Summary of band gap, effective hole mass and effective electron mass for crystals that contain aluminium

For 11 crystals that contain aluminium, the band gap, effective hole mass and effective electron mass were calculated in CP2K with LDA, and the table collects the results. The structures had been relaxed beforehand with PBEsol. The mean atomic mass came from the formula, not from the calculations.

```
crystal            band gap (eV)  mean atomic mass (u)  hole mass (mₑ)  electron mass (mₑ)
Al2Ga3Sb4As (Cm)            0.37                    83           0.074                0.03
Al4In3As4P3 (R3m)           0.73                    60           0.186                0.08
Al2GaIn2P5 (R3m)            0.92                    51           0.223                0.12
Al3Sb2P (Imm2)              0.83                    59           0.285                0.37
Sc2Al2GaSb5 (Cc)            0.73                    82           0.394                0.64
YSc2Al3N6 (C2/m)            0.81                    29           0.459                0.34
YAl4N5 (I4/m)               2.35                    27           0.467                0.38
Sc3AlGaN5 (Cm)              0.70                    30           0.468                0.37
Ga3AlN4 (P3m1)              2.33                    37           0.532                0.21
Sc2Al3In2N7 (R3m)           0.82                    36           0.628                0.51
AlGaBi2O6 (R3)              2.73                    61           1.583                0.49
```

At the top of the range in effective hole mass stood AlGaBi2O6 with 1.583 mₑ, and at the bottom Al2Ga3Sb4As with 0.074 mₑ. A larger effective electron mass tended to go with a larger effective hole mass. This did not hold for Sc2Al2GaSb5 and Ga3AlN4. Sc2Al2GaSb5 had a larger effective electron mass (0.64 mₑ, against 0.21 mₑ for Ga3AlN4), and yet its effective hole mass was smaller: 0.394 mₑ against 0.532 mₑ. Across the table, the 3 crystals that contain phosphorus had a mean effective hole mass of 0.231 mₑ, and the others one of 0.576 mₑ.